# Results for crystals that contain niobium: formation energy, longitudinal speed of sound and minimum optical phonon frequency

Here you find 10 crystals that contain niobium, each with its formation energy, longitudinal speed of sound and minimum optical phonon frequency. These numbers come from SevenNet-0 calculations run in SevenNet.

```
crystal     structure  formation energy (eV/atom)  longitudinal speed of sound (km/s)  min. optical phonon at Γ (cm⁻¹)
BaSrHfNbO6       Pmmm                     −3.0713                                6.04                            40.85
Nb2V3Mo          R-3m                     −0.0879                                5.67                            53.18
NbN         NiAs type                     −1.0048                                7.80                           111.87
NbMnFe4        P6_3mc                     −0.0978                                5.12                            81.01
Zr3NbO8          R-3m                     −3.0589                                7.40                            91.96
KLiNb2Se4       P-3m1                     −1.0366                                4.31                            33.18
TaNb5N6          Imm2                     −0.9970                                7.59                           112.16
Ti3NbMn4         Fmmm                     −0.2955                                6.54                            94.98
ZrNbSi4          P2/c                     −0.5547                                6.29                            83.13
ZrTi2NbO8        Imm2                     −2.9718                                7.79                            77.28
```

- Of all crystals here, KLiNb2Se4 comes out with the lowest longitudinal speed of sound, 4.31 km/s. At the other end is NbN, with 7.80 km/s.
- In most cases, the crystal with the higher minimum optical phonon frequency also has the higher longitudinal speed of sound.
- An exception: Ti3NbMn4 has a minimum optical phonon frequency of 94.98 cm⁻¹ and ZrTi2NbO8 one of 77.28 cm⁻¹, so the minimum optical phonon frequency of Ti3NbMn4 is higher. Even so, the longitudinal speed of sound of Ti3NbMn4 (6.54 km/s) is lower than that of ZrTi2NbO8 (7.79 km/s).